For 8 elemental crystals, the volume per atom and density were calculated with r2SCAN+D3(BJ), using VASP, and the results are collected in the following table.

| crystal | volume per atom (Å³) | density (g/cm³) |
|---|---|---|
| Ru (hcp) | 13.41 | 12.5 |
| H (Cmcm) | 14.25 | 0.1 |
| Al (fcc) | 15.59 | 2.9 |
| W (bcc) | 15.83 | 19.3 |
| Ta (bcc) | 17.89 | 16.8 |
| Sn (bcc) | 26.15 | 7.5 |
| I (Fmmm) | 39.74 | 5.3 |
| K (fcc) | 74.39 | 0.9 |

When the volume per atom is compared with the density, no consistent pattern is found for these crystals. The density follows from two quantities: the mean atomic mass, in u, and the volume per atom, in Å³. Their quotient, multiplied by 1.6605, gives the density in g/cm³. The density ranges from 0.1 g/cm³ for H to 19.3 g/cm³ for W. A similar volume per atom does not guarantee a similar density. For Al and W, the volume per atom is 15.59 Å³ and 15.83 Å³, but the density is 2.9 g/cm³ and 19.3 g/cm³.